**Computed bulk modulus and Debye temperature across crystals of space group Pm that contain sulfur**

Calculations with MACE-MPA-0 in MACE gave the bulk modulus and Debye temperature of 13 crystals of space group Pm that contain sulfur, which are listed here.

| crystal | bulk modulus (GPa) | elastic Debye temperature (K) |
|---|---|---|
| In4Te2SeS | 15.82 | 136.66 |
| Na10In2Se7S | 21.31 | 189.59 |
| GaInTeS | 23.35 | 158.20 |
| MgCdHg2Te3S | 36.61 | 158.27 |
| Cs2Y2S3O | 37.60 | 250.66 |
| Rb2Y2S3O | 38.83 | 283.00 |
| K2Y2S3O | 41.53 | 327.33 |
| Zn2Cd2Se3S | 49.47 | 218.75 |
| Ca4Zr3HfS12 | 51.67 | 306.14 |
| MgZn5Se3S3 | 58.81 | 293.49 |
| Mn2Cu4SiGeS8 | 71.77 | 316.73 |
| Re3MoSb2S4 | 73.47 | 273.64 |
| Zr3Si4SnS2O14 | 109.83 | 476.45 |

Where the Debye temperature is higher, the bulk modulus is usually higher as well. K2Y2S3O and Re3MoSb2S4 run against this tendency: K2Y2S3O has the higher Debye temperature (327.33 K against 273.64 K), yet its bulk modulus is lower (41.53 GPa against 73.47 GPa). The Debye temperature ranges from 136.66 K for In4Te2SeS to 476.45 K for Zr3Si4SnS2O14.

Calculations of this kind say nothing about whether each of these crystals can be prepared. Several are hypothetical.